**Minimum direct gap and volume per atom for a set of crystals that contain aluminium**

The table lists the minimum direct gap and volume per atom of 9 crystals that contain aluminium, calculated with LDA in SIESTA.

| crystal | structure | minimum direct gap (eV) | volume per atom (Å³) |
|---|---|---|---|
| Zn3AlInO6 | R3m | 1.60 | 11.143 |
| Al2InB3N6 | P3m1 | 0.84 | 8.688 |
| Al6As5P | P3m1 | 2.03 | 22.254 |
| GaAlN2 | I-42d | 3.26 | 10.684 |
| AlGa5N6 | P3m1 | 2.45 | 11.017 |
| AlGa4AsP4 | R3m | 1.33 | 20.410 |
| AlCuW2O8 | P2 | 0.87 | 10.052 |
| AlInP2 | P-4m2 | 1.69 | 22.515 |
| AlGa2As3 | Imm2 | 0.97 | 22.538 |

The largest minimum direct gap in the table is found for GaAlN2, with 3.26 eV. The smallest minimum direct gap is that of Al2InB3N6, with 0.84 eV. Sorting the crystals by minimum direct gap does not produce any clear ordering in volume per atom. Averaged over the 3 crystals that contain nitrogen, the minimum direct gap is 2.18 eV, while the other crystals give a mean of 1.42 eV.